Calculated density and volume per atom for crystals of space group P3m1

We start from a table of 9 crystals of space group P3m1. The columns give the density and volume per atom, which were obtained from PET-OMat-S calculations run in UPET 0.3.1. The mean atomic mass is not a result of the calculations. It follows directly from the chemical formula.

```
crystal,density (g/cm³),mean atomic mass (u),volume per atom (Å³)
In6Sb5As,5.371,114.4,35.4
Y2GaBBi4,6.587,136.8,34.5
In3Sb2N,5.734,100.3,29.1
Al6CoCu2Ag,4.957,45.6,15.3
WC,12.683,97.9,12.8
Mg3Zn5O8,4.440,33.0,12.3
ScAl3N4,3.258,22.7,11.6
Al3InB2N6,4.195,25.1,9.9
Cr7WN8,8.049,41.2,8.5
```

If we sort by volume per atom, In6Sb5As comes out on top with 35.4 Å³ and Cr7WN8 ends up last with 8.5 Å³. In most rows, the mean atomic mass is higher when the volume per atom is larger. This is a tendency rather than a strict rule.

An exception appears with ScAl3N4 and Cr7WN8. Although ScAl3N4 has the larger volume per atom (11.6 Å³ against 8.5 Å³), its mean atomic mass of 22.7 u is lower than the 41.2 u of Cr7WN8. If we pick out the 3 crystals that contain aluminium, their mean volume per atom is 12.3 Å³, compared with 22.1 Å³ for the remaining ones. Some of the crystals in this list exist only on paper. Calculations of this kind do not settle whether all of them can be made.